For 11 crystals that contain cadmium, we calculated the volume per atom and density with CHGNet 0.3.0 in the chgnet package, and the results are collected in the table below. From the formula alone, the mean atomic mass is fixed, so it is not a computed result.

```
crystal         structure  volume per atom (Å³)  density (g/cm³)  mean atomic mass (u)
ZnCdHgTe3            Imm2                  34.2              6.2                126.86
Cd6TeSe2S3           P31m                  28.9              5.1                 88.02
CaCd            CsCl type                  28.8              4.4                 76.24
CdSnS2               P3m1                  28.8              4.3                 73.81
CdSe            rock salt                  24.3              6.6                 95.69
MgCdCu4Si2Se8          Pm                  22.9              4.9                 67.43
Cd3Pd          Cu3Au type                  19.3              9.6                110.91
CdSnF6                R-3                  16.0              4.5                 43.14
NbVZnCdO7              P1                  14.9              4.4                 39.42
In2CdO4            spinel                  14.5              6.7                 58.01
MgCd2TeO6           Fm-3m                  12.2              6.4                 47.27
```

Across the table, mean atomic mass and volume per atom broadly rise together. Exceptions do occur. Cd3Pd has a higher mean atomic mass than CdSnS2 (110.91 u against 73.81 u), yet its volume per atom is smaller (19.3 Å³ against 28.8 Å³). For the 3 entries that contain oxygen, the mean volume per atom is 13.9 Å³, against 25.4 Å³ for the others. Of all entries, ZnCdHgTe3 has the largest volume per atom (34.2 Å³) and MgCd2TeO6 the smallest (12.2 Å³).